## Change in volume per atom, distance to the site's neighbours and density of states near the Fermi level for a set of point defects in crystals that contain nickel

The following 12 point defects in crystals that contain nickel were calculated with r2SCAN+rVV10, using the unnamed code. For each crystal the table shows the change in volume per atom, distance to the site's neighbours and density of states near the Fermi level.

| crystal | crystal structure | defect | change in volume (%) | mean distance to neighbours (Å) | DOS within 0.4 eV of the Fermi level (states/eV per atom) |
|---|---|---|---|---|---|
| FeNi3 | Cu3Au type | Re-doped, cell of 32 atoms | 0.9 | 2.498 | 0.668 |
| Ti5Ni4P4 | I4/m | Pt-doped, cell of 26 atoms | 2.0 | 2.619 | 0.630 |
| Co5NiS8 | F-43m | Au-doped, cell of 56 atoms | 1.5 | 2.340 | 0.566 |
| SrNi2Ge | P6_3/mmc | Cu-doped, cell of 32 atoms | 0.4 | 2.450 | 0.555 |
| Ni2Ge | P6_3/mmc | Pt-doped, cell of 36 atoms | 1.4 | 2.649 | 0.541 |
| NiSi | P2_13 | 25% Sn | 12.1 | 2.563 | 0.389 |
| NiB | Cmcm | 12.5% Cu | 1.4 | 2.191 | 0.314 |
| NiPt3SiGe3 | Pm | 16.7% Pd | −0.2 | 2.707 | 0.276 |
| Ni3PtSi4 | Pm | Co-doped, cell of 32 atoms | −0.3 | 2.462 | 0.265 |
| Ni2Si3 | P6_3/mmc | Pt-doped, cell of 30 atoms | 2.0 | 2.474 | 0.261 |
| Al3Ni2 | P-3m1 | Cu-doped, cell of 45 atoms | 0.4 | 2.558 | 0.245 |
| Al8NiCuMo2 | P4/mmm | Sn-doped, cell of 24 atoms | 1.4 | 2.882 | 0.180 |

The distance to the site's neighbours and the density of states near the Fermi level do not appear to be related in any clear way for these crystals. With distances to the site's neighbours of 2.450 Å and 2.462 Å, Cu-doped SrNi2Ge and Co-doped Ni3PtSi4 are hardly different in this respect. Their densities of states near the Fermi level, 0.555 states/eV per atom and 0.265 states/eV per atom, are clearly apart. Of all the crystals listed, Re-doped FeNi3 has the highest density of states near the Fermi level, at 0.668 states/eV per atom. The lowest value belongs to Sn-doped Al8NiCuMo2, at 0.180 states/eV per atom. Averaged over the 4 crystals that contain silicon, the density of states near the Fermi level is 0.298 states/eV per atom. For the remaining crystals the mean is 0.462 states/eV per atom.